Collected here are the minimum optical phonon frequency and mean nearest-neighbour distance of 7 crystals of space group I-4m2. None of the values is taken from experiment, since each was obtained in a PBEsol calculation with the unnamed code.

```
crystal,min. optical phonon at Γ (cm⁻¹),mean nearest-neighbour distance (Å)
Al3AsN2,130.6,2.019
In3AsN2,57.8,2.263
In3AsP2,53.0,2.566
In3Sb2As,36.2,2.742
GeBi2Te4,-73.7,3.002
GeSb2Se4,-107.8,2.791
GeSb2S4,-146.9,2.678
```

As a rule, though not without exceptions, the crystals with a higher minimum optical phonon frequency are those with a smaller mean nearest-neighbour distance. An exception to the trend appears when GeBi2Te4 is compared with GeSb2S4. The minimum optical phonon frequency of GeBi2Te4, −73.7 cm⁻¹, is higher than that of GeSb2S4, −146.9 cm⁻¹, and still its mean nearest-neighbour distance is larger, 3.002 Å against 2.678 Å. At the upper end of the mean nearest-neighbour distance values stands GeBi2Te4 with 3.002 Å, and at the lower end stands Al3AsN2 with 2.019 Å. The table below gives the computed phonon frequencies. By convention, an imaginary frequency is entered as a negative number, and its appearance shows that the structure is not stable in this form.